The table below lists the lattice parameter b and lattice parameter a of 8 crystals of space group P2_12_12_1, which we calculate with PBE in VASP 6.6.1.

| crystal | b (Å) | a (Å) |
|---|---|---|
| AlH3O3 | 5.16 | 5.116 |
| Rb2VAs | 8.12 | 6.030 |
| PdAsBr | 6.37 | 6.067 |
| SrGePbO4 | 7.42 | 6.090 |
| Mn3IrSi | 6.41 | 6.413 |
| SrCoGe | 6.44 | 6.432 |
| CsSmMnSe4 | 7.17 | 6.446 |
| Mn3IrGe | 6.56 | 6.522 |

Comparing the lattice parameter b with the lattice parameter a, we see no consistent pattern in this table.